Data for crystals that contain hafnium: calculated volume per atom, Drude plasma energy and Debye temperature

Listed here are 11 crystals that contain hafnium with their volume per atom, Drude plasma energy and Debye temperature. These are calculated values, obtained with PBEsol in the unnamed plane-wave code, not measurements.

| crystal | structure | volume per atom (Å³) | Drude plasma energy (eV) | elastic Debye temperature (K) |
|---|---|---|---|---|
| Hf2AlSi2 | Immm | 16.41 | 4.37 | 406 |
| Hf4O | Pm-3m | 17.63 | 4.81 | 317 |
| ZrHfTiN3 | P3m1 | 10.86 | 7.01 | 645 |
| Zr2Hf2O | P4/mmm | 17.94 | 4.86 | 339 |
| ZrHfCN | P4/mmm | 12.04 | 6.25 | 625 |
| HfNbSi2 | R-3m | 17.50 | 4.09 | 350 |
| ZrHfTiN3 | Imm2 | 10.92 | 7.48 | 639 |
| Hf2Al3Pd | R-3m | 16.68 | 3.60 | 397 |
| HfTaC2 | P4/mmm | 11.50 | 6.55 | 575 |
| ZrHfAl4 | F-43m | 17.13 | 1.66 | 513 |
| HfTi2N3 | I4/mmm | 10.14 | 6.71 | 700 |

Of the crystals listed, ZrHfTiN3 (Imm2) has the highest Drude plasma energy, at 7.48 eV, and ZrHfAl4 has the lowest Drude plasma energy, at 1.66 eV. As a rule, crystals with a higher Drude plasma energy have a smaller volume per atom, though the tendency is not strict. Compare Zr2Hf2O with Hf2Al3Pd: the Drude plasma energy of Zr2Hf2O is higher (4.86 eV against 3.60 eV), while its volume per atom is larger (17.94 Å³ against 16.68 Å³). This runs against the tendency. Comparing Hf4O with ZrHfAl4 gives one more exception: Hf4O has a higher Drude plasma energy, 4.81 eV against 1.66 eV, yet a larger volume per atom, 17.63 Å³ against 17.13 Å³.